### Elastic constant C13, volume per atom, Young's modulus and transverse speed of sound across crystals of space group R3m

Using SevenNet with SevenNet-0, we computed the elastic constant C13, volume per atom, Young's modulus and transverse speed of sound of 11 crystals of space group R3m. The table summarizes the results.

\begin{tabular}{lrrrr}
\hline
crystal & C13 (GPa) & volume per atom (Å³) & Young's modulus (GPa) & transverse speed of sound (km/s) \\
\hline
ZrHfAl4C5 & 74 & 12.05 & 256.6 & 4.3 \\
Hf4TiCN4 & 206 & 11.40 & 284.9 & 3.0 \\
LuYO2F2 & 94 & 12.96 & 163.5 & 3.0 \\
ZrHf2CN & 126 & 14.98 & 151.1 & 2.3 \\
Al2Ga5SbAs6 & 35 & 24.60 & 62.5 & 2.3 \\
Nb2MnCoSb2 & 136 & 17.90 & 91.8 & 2.0 \\
GaAlSb2 & 32 & 30.21 & 44.9 & 1.9 \\
Hf2NiPtGe2 & 119 & 18.15 & 84.9 & 1.6 \\
NaBiTeSe & 20 & 30.58 & 33.3 & 1.5 \\
Cd3PbSe4 & 29 & 32.08 & 24.5 & 1.3 \\
AlAuTe2 & 38 & 31.28 & 23.4 & 1.1 \\
\hline
\end{tabular}

Of all entries, Cd3PbSe4 has the largest volume per atom, at 32.08 Å³, and Hf4TiCN4 the smallest, at 11.40 Å³. As the Young's modulus rises, the volume per atom mostly drops, though not in every case.

Despite a Young's modulus of 24.5 GPa, higher than the 23.4 GPa of AlAuTe2, Cd3PbSe4 has a volume per atom of 32.08 Å³, which is larger than the 31.28 Å³ of AlAuTe2. The 3 crystals that contain carbon have a mean volume per atom of 12.81 Å³, the others 24.72 Å³.